Using GPAW 26.7.0 with PBE, the formation energy and minimum direct gap were calculated for 10 crystals of space group P4_2/mnm, and the results are collected below.

```
crystal  formation energy (eV/atom)  minimum direct gap (eV)
HfO2                        -3.4411                    3.917
ZrO2                        -3.4125                    3.568
MgO                         -2.5947                    3.404
MgTa2O6                     -2.8452                    2.896
Ta2ZnO6                     -2.5035                    2.866
MgNb2O6                     -2.7226                    2.201
Al2TeO6                     -2.1231                    1.982
TiO2                        -2.9965                    1.851
ZnO                         -1.3965                    0.749
Ga3Fe                       -0.2450                    0.662
```

- The minimum direct gap ranges from 0.662 eV for Ga3Fe to 3.917 eV for HfO2.
- In general, the minimum direct gap is smaller where the formation energy is higher, although the trend is not strict.
- MgO and TiO2 run against this tendency. The formation energy of MgO is higher (-2.5947 eV/atom against -2.9965 eV/atom), yet its minimum direct gap is larger (3.404 eV against 1.851 eV).
- In the series TiO2 1.851 eV, ZrO2 3.568 eV, HfO2 3.917 eV, where one element moves down its group, the minimum direct gap rises at each step.